This table collects the density and minimum direct gap of 7 crystals that contain copper. Each value was calculated in GPAW 26.7.0 with PBEsol+D3(BJ).

| crystal | density (g/cm³) | minimum direct gap (eV) |
|---|---|---|
| AlCuO2 (P6_3/mmc) | 5.18 | 2.48 |
| ZnCu2GeS4 (I-42m) | 4.59 | 0.50 |
| GaCuO2 (P6_3/mmc) | 6.26 | 1.61 |
| AlInCu2O4 (P2/m) | 5.98 | 1.22 |
| Ga2Cu2TeS3 (C2) | 5.14 | 0.64 |
| Cu2O (Pn-3m) | 6.36 | 0.59 |
| GaCuO2 (R-3m) | 6.26 | 1.60 |

The minimum direct gap ranges from 0.50 eV for ZnCu2GeS4 to 2.48 eV for AlCuO2. Knowing the minimum direct gap of a crystal in this table gives no clear indication of its density.